### Worked example: elastic constant C33, Young's modulus, transverse speed of sound and bulk modulus of crystals of space group P4/mmm that contain lead

We begin with a table of 7 crystals of space group P4/mmm that contain lead, giving the elastic constant C33, Young's modulus, transverse speed of sound and bulk modulus of each as calculated with PBEsol in the program VASP.

```
crystal    C33 (GPa)  Young's modulus (GPa)  transverse speed of sound (km/s)  bulk modulus (GPa)
CaHf2PbO6      371.3                 217.28                             3.131               178.8
BaHf2PbO6      353.2                 249.54                             3.240               177.2
SrHf2PbO6      365.9                 249.67                             3.308               178.5
TaAlPb2O6      300.6                 276.68                             3.349               190.7
Sr2HfPbO6      297.8                 205.06                             3.260               149.7
ScPb2SbO6      295.1                 216.78                             3.177               158.0
InCuPb2         65.4                  26.90                             0.961                56.6
```

The bulk modulus and the Young's modulus broadly rise together: the crystals with a higher bulk modulus are, for the most part, those with a higher Young's modulus. This does not hold for every pair. Although the bulk modulus of CaHf2PbO6 (178.8 GPa) is higher than that of BaHf2PbO6 (177.2 GPa), the Young's modulus of CaHf2PbO6 is lower: 217.28 GPa against 249.54 GPa. In CaHf2PbO6 217.28 GPa, SrHf2PbO6 249.67 GPa, BaHf2PbO6 249.54 GPa the Young's modulus does not move in one direction all the way down the group. At one end of the range of Young's moduli stands TaAlPb2O6, with 276.68 GPa. At the other end is InCuPb2, with 26.90 GPa. Calculations of this sort leave open whether all of these crystals can be made. Some of them exist only on paper.